For 10 films that contain caesium we calculated the minimum direct gap, electron affinity and ionisation energy with PBE0@PBE in GPAW 26.7.0. The values are set out in the following table. Structural relaxation was carried out separately, with r2SCAN, prior to these calculations.

```
crystal         crystal structure    film  minimum direct gap (eV)  electron affinity (eV)  ionisation energy (eV)
Cs2SnBr6(111)               Fm-3m  12.5 Å                     3.47                   4.053                     7.5
Cs2PtF6(110)                Fm-3m  12.7 Å                     5.38                   3.106                     8.5
Cs2TeCl6(111)               Fm-3m   6.0 Å                     4.54                   2.596                     6.9
CsCdBr3(10-10)           P6_3/mmc  13.2 Å                     4.95                   2.017                     7.0
CsBaI3(010)                  Pnma   5.2 Å                     5.75                   1.732                     7.5
CsCSN(100)                   Pnma   4.0 Å                     5.91                   1.058                     7.0
Cs2O(11-20)                  R-3m   8.3 Å                     2.80                   0.864                     3.6
Cs3AlF6(110)                Fm-3m   6.5 Å                     7.51                   0.862                     8.4
CsCaBr3(10-10)           P6_3/mmc   6.7 Å                     6.63                   0.731                     7.4
CsClO4(001)                 F-43m   8.1 Å                     8.10                   0.712                     8.8
```

CsClO4(001) shows the largest minimum direct gap in the table, at 8.10 eV, whilst Cs2O(11-20) shows the smallest, at 2.80 eV. A larger minimum direct gap tends to go with a smaller electron affinity, although not in every case. Compare Cs2PtF6(110) with Cs2O(11-20): minimum direct gap 5.38 eV against 2.80 eV, electron affinity 3.106 eV against 0.864 eV. Here the larger minimum direct gap comes with a larger electron affinity, contrary to the tendency.